## Calculated minimum optical phonon frequency, formation energy, maximum zone-centre phonon frequency without LO shift and mean nearest-neighbour distance of crystals of four elements

For 10 crystals of four elements, the minimum optical phonon frequency, formation energy, maximum zone-centre phonon frequency without LO shift and mean nearest-neighbour distance have been calculated with PET-OMat-S, using UPET. The results are collected in the table below.

| crystal | min. optical phonon at Γ (cm⁻¹) | formation energy (eV/atom) | max. phonon at Γ, no LO shift (cm⁻¹) | mean nearest-neighbour distance (Å) |
|---|---|---|---|---|
| ZrTiCr2Fe2 (Amm2) | 100 | −0.17 | 346 | 2.4978 |
| Sc2InBN4 (P3m1) | −306 | −0.73 | 1196 | 1.9160 |
| Sc2Cu3Ru3C2 (P-4m2) | 53 | −0.09 | 653 | 2.1579 |
| K2Hg3Ge2Se8 (C2) | 18 | −0.51 | 276 | 2.5578 |
| TiAl2CoPt2 (Amm2) | 87 | −0.76 | 352 | 2.6002 |
| AlGa2BSb4 (R3m) | 39 | 0.11 | 521 | 2.5384 |
| TiVWC2 (R3m) | 132 | −0.49 | 674 | 2.0993 |
| LaZn2AlAs (P4/nmm) | 41 | −0.47 | 317 | 2.6966 |
| Ni2CuAg3Sn2 (Amm2) | 58 | 0.06 | 192 | 2.7415 |
| NaLiH2S2 (Pccm) | 34 | −0.74 | 2597 | 1.7945 |

Where the mean nearest-neighbour distance is larger, the maximum zone-centre phonon frequency without LO shift is usually lower. One departure from the trend concerns TiAl2CoPt2 and ZrTiCr2Fe2. With a mean nearest-neighbour distance of 2.6002 Å, TiAl2CoPt2 lies above ZrTiCr2Fe2 at 2.4978 Å, but its maximum zone-centre phonon frequency without LO shift, 352 cm⁻¹, is higher than that of ZrTiCr2Fe2, 346 cm⁻¹. As is customary, imaginary phonon frequencies are reported in the table as negative numbers. Their occurrence indicates that this form of the structure is not stable. Calculations of this type do not indicate whether each of these crystals can be synthesised. Some are known only on paper.